### Results for crystals that contain arsenic: formation energy, effective hole mass, effective electron mass and band gap

In the table, calculated values of the formation energy, effective hole mass, effective electron mass and band gap are given for 7 crystals that contain arsenic. The calculations were performed with Quantum ESPRESSO at the PBE level.

\begin{tabular}{lrrrr}
\hline
crystal & formation energy (eV/atom) & hole mass (mₑ) & electron mass (mₑ) & band gap (eV) \\
\hline
NaBeAs (half-Heusler) & -0.087 & 0.21 & 0.367 & 1.6 \\
Al4Sb3As (Amm2) & -0.229 & 0.16 & 0.091 & 0.4 \\
Al2In4As3P3 (P3m1) & -0.304 & 0.12 & 0.047 & 0.4 \\
AlGa4As5 (R3m) & -0.379 & 0.07 & 0.025 & 0.4 \\
Al4GaAs5 (R3m) & -0.459 & 0.19 & 0.085 & 1.1 \\
Al6GaAs7 (R3m) & -0.468 & 0.21 & 0.094 & 1.2 \\
KCa4AsO3 (P-6m2) & -1.934 & 2.16 & 0.386 & 1.3 \\
\hline
\end{tabular}

The band gap and the effective hole mass are found to rise together in most cases. A departure from this tendency is seen for NaBeAs and KCa4AsO3. Although the band gap of NaBeAs (1.6 eV) is larger than that of KCa4AsO3 (1.3 eV), its effective hole mass is smaller, at 0.21 mₑ against 2.16 mₑ.

Band gaps obtained with PBE usually fall below the measured values.